# Results for films with (001) faces: band gap, ionisation energy and electron affinity

This table holds band gap, ionisation energy and electron affinity of 6 films with (001) faces, all worked out by calculation in Quantum ESPRESSO with PBEsol.

\begin{tabular}{lrrrrr}
\hline
crystal & crystal structure & film & band gap (eV) & ionisation energy (eV) & electron affinity (eV) \\
\hline
LiCl(001) & rock salt & 7.7 Å & 5.84 & 7.02 & 1.184 \\
MgWO4(001) & P2/c & 4.9 Å & 4.45 & 7.77 & 3.325 \\
ZrTiO4(001) & P2/c & 7.6 Å & 2.48 & 6.18 & 3.702 \\
Li2PtF6(001) & P4\_2/mnm & 4.6 Å & 2.34 & 6.69 & 4.344 \\
Si(001) & C2/m & 4.7 Å, H-capped & 1.74 & 5.23 & 3.492 \\
MnWO4(001) & P2/c & 5.0 Å & 1.66 & 5.79 & 4.125 \\
\hline
\end{tabular}

The band gap ranges from 1.66 eV for MnWO4(001) to 5.84 eV for LiCl(001). The tendency is for the ionisation energy to be higher in crystals whose band gap is larger. Not every pair follows the tendency. LiCl(001) has a larger band gap than MgWO4(001) (5.84 eV and 4.45 eV), but its ionisation energy is lower (7.02 eV and 7.77 eV).